# Band gap, ionisation energy, electron affinity and mean nearest-neighbour distance for a set of single layers that contain selenium

The table lists band gap, ionisation energy, electron affinity and mean nearest-neighbour distance for 14 single layers that contain selenium. All values were calculated with r2SCAN+rVV10 in VASP.

```
crystal     band gap (eV)  ionisation energy (eV)  electron affinity (eV)  mean nearest-neighbour distance (Å)
PtSe2               1.554                    5.95                   4.396                                2.509
WMoSe4              1.594                    5.46                   3.870                                2.530
MoSe2               1.568                    5.58                   4.014                                2.530
PtSnSe4             1.017                    5.77                   4.748                                2.551
PtTeSe              0.648                    5.59                   4.939                                2.595
GeSn2Se6            0.786                    6.19                   5.407                                2.604
HfSe2               0.973                    5.91                   4.934                                2.666
Zr2HfSnSe8          0.493                    6.09                   5.593                                2.668
SnSe                1.363                    4.62                   3.262                                2.696
Sc2Ge2Se5           1.084                    6.02                   4.932                                2.709
Sb4Se3S3            0.784                    5.72                   4.941                                2.736
Sn2TeSe             1.134                    4.41                   3.276                                2.792
Ge2Bi2Se5           0.854                    5.62                   4.769                                2.825
Pb2TeSe             1.175                    4.49                   3.319                                2.942
```

WMoSe4 has the largest band gap in the table, at 1.594 eV. Zr2HfSnSe8 has the smallest, at 0.493 eV. A larger electron affinity mostly goes with a smaller band gap here. Compare PtSe2 (electron affinity 4.396 eV, band gap 1.554 eV) with Sn2TeSe (electron affinity 3.276 eV, band gap 1.134 eV). PtSe2 has the larger electron affinity, yet the larger band gap. Another exception is given by WMoSe4 and SnSe. The electron affinity of WMoSe4 is larger, at 3.870 eV against 3.262 eV, but its band gap of 1.594 eV is larger than that of SnSe, which is 1.363 eV.